Listed here are the mean nearest-neighbour distance and density of 12 crystals that contain tantalum. All values were obtained from LDA calculations run in VASP.

```
crystal,structure,mean nearest-neighbour distance (Å),density (g/cm³)
TaNbP2,Pc,2.50,9.099
Ta5Nb,Pmmm,2.71,15.696
TaCo,WC type,2.59,14.503
TaNbW2CN3,P4mm,2.15,14.106
Ta6AlAg,Pm-3,2.63,14.996
TaWSi4,Pmma,2.60,9.463
LaTaO4,P2_1/c,2.02,8.093
TiTa3Co8,P3m1,2.44,12.480
Ta3Ge,Cu3Au type,2.86,15.511
Ta5Nb,Cmmm,2.82,15.983
Ta3AlB2,P-3m1,2.32,11.866
TaCo2,cubic Laves,2.46,13.886
```

The smallest mean nearest-neighbour distance is obtained for LaTaO4 (2.02 Å) and the largest mean nearest-neighbour distance for Ta3Ge (2.86 Å). A higher density mostly goes together with a larger mean nearest-neighbour distance in this table. A counterexample is given by TaNbW2CN3 and TaNbP2. Although TaNbW2CN3 has the higher density (14.106 g/cm³ against 9.099 g/cm³), a smaller mean nearest-neighbour distance is obtained for it (2.15 Å against 2.50 Å).